## Results for crystals of space group P-3m1: formation energies

The table lists the formation energies of 8 crystals of space group P-3m1, calculated with r2SCAN+rVV10 in the unnamed plane-wave code. The values of mean atomic mass were taken from the formulas and were not part of the computed results.

\begin{tabular}{lrr}
\hline
crystal & mean atomic mass (u) & formation energy (eV/atom) \\
\hline
Al3Rh2 & 57.35 & -0.860 \\
Nb3SnPb2O9 & 63.72 & -2.176 \\
VCrTe4 & 102.22 & -0.397 \\
Al3Co2 & 39.76 & -0.350 \\
B2PN & 16.65 & 1.230 \\
CaPb3I8 & 139.74 & -1.287 \\
W2Te3Se & 138.24 & -0.191 \\
Al2Ge2O5 & 31.02 & -1.868 \\
\hline
\end{tabular}

No clear relation between the mean atomic mass and the formation energy was found in this table. Among these crystals, the formation energy reached its maximum of 1.230 eV/atom for B2PN and its minimum of -2.176 eV/atom for Nb3SnPb2O9.